The table below gives the calculated electron affinity, minimum direct gap and ionisation energy of 7 films that contain tellurium, obtained with RPBE in GPAW. Before the calculations, the structures were relaxed using PBE.

| crystal | crystal structure | film | electron affinity (eV) | minimum direct gap (eV) | ionisation energy (eV) |
|---|---|---|---|---|---|
| TeO3(100) | Pnma | 10.6 Å | 7.905 | 0.483 | 8.315 |
| AlCuTe2(110) | I-42d | 10.8 Å | 3.968 | 1.317 | 4.956 |
| Ge3TeSeS(010) | Cm | 4.0 Å | 3.814 | 1.225 | 4.934 |
| Ge2Sn2Te3Se(010) | Cm | 10.8 Å | 3.752 | 0.761 | 4.449 |
| InCuTe2(11-20) | P3m1 | 4.4 Å | 3.637 | 1.171 | 4.808 |
| Pb2TeSe(11-20) | R-3m | 4.5 Å | 3.133 | 1.487 | 4.545 |
| MgCd2Te3(11-20) | P3m1 | 4.7 Å | 3.018 | 2.461 | 5.478 |

- The minimum direct gap ranges from 0.483 eV for TeO3(100) to 2.461 eV for MgCd2Te3(11-20).
- In most cases a crystal with a larger electron affinity has a smaller minimum direct gap.
- One exception is AlCuTe2(110), whose electron affinity of 3.968 eV is larger than the 3.752 eV of Ge2Sn2Te3Se(010), whilst its minimum direct gap, 1.317 eV, is larger than 0.761 eV.